Computed values of the mean nearest-neighbour distance, band gap, electron affinity and surface energy are given for 15 films that contain aluminium. We used PBEsol within Quantum ESPRESSO.

| crystal | crystal structure | film | mean nearest-neighbour distance (Å) | band gap (eV) | electron affinity (eV) | surface energy (J/m²) |
|---|---|---|---|---|---|---|
| Al2Ga2GeO8(001) | C2/m | 7.6 Å | 1.820 | 1.34 | 5.41 | 1.37 |
| Al2AsP(11-20) | R3m | 9.9 Å | 2.368 | 0.76 | 4.73 | 0.88 |
| Al2B2PN3(010) | Cm | 4.0 Å | 1.657 | 0.57 | 4.47 | 1.27 |
| AlGa3As2P2(010) | Cm | 7.9 Å | 2.363 | 1.05 | 4.21 | 0.79 |
| AlGaO3(110) | C2/m | 5.8 Å | 1.802 | 3.05 | 4.07 | 1.24 |
| Al2GaP2N(11-20) | P3m1 | 3.6 Å | 2.072 | 1.81 | 3.86 | 0.48 |
| AlGa2N3(010) | Imm2 | 18.9 Å | 1.896 | 2.15 | 3.79 | 1.95 |
| AlInP2(11-20) | R3m | 4.0 Å | 2.352 | 1.96 | 3.78 | 0.66 |
| AlAgO2(11-20) | P6_3/mmc | 4.3 Å | 1.866 | 1.54 | 3.75 | 1.46 |
| CaAlAs(11-20) | P3m1 | 5.9 Å | 2.636 | 0.29 | 3.63 | 0.75 |
| AlN(110) | zinc blende | 7.7 Å | 1.844 | 2.33 | 3.20 | 2.44 |
| Al2CO(11-20) | P-6m2 | 6.9 Å | 1.925 | 2.29 | 3.00 | 1.31 |
| La2AlGaO6(100) | I4/m | 10.8 Å | 1.984 | 3.32 | 2.90 | 1.22 |
| Sr3AlN3(0001) | P6_3/m | 5.3 Å | 2.149 | 0.75 | 2.52 | 0.57 |
| Sc2AlN3(100) | Cmc2_1 | 5.3 Å | 1.966 | 0.87 | 2.05 | 1.59 |

Knowing the electron affinity of a crystal here does not indicate its mean nearest-neighbour distance in any clear way. For the 5 crystals that contain phosphorus, the electron affinity averages 4.21 eV. For the others, it averages 3.43 eV. The electron affinity reaches its maximum of 5.41 eV for Al2Ga2GeO8(001). Its minimum, 2.05 eV, belongs to Sc2AlN3(100). AlInP2(11-20) and AlAgO2(11-20) nearly match in electron affinity (3.78 eV against 3.75 eV). In mean nearest-neighbour distance they differ clearly (2.352 Å against 1.866 Å).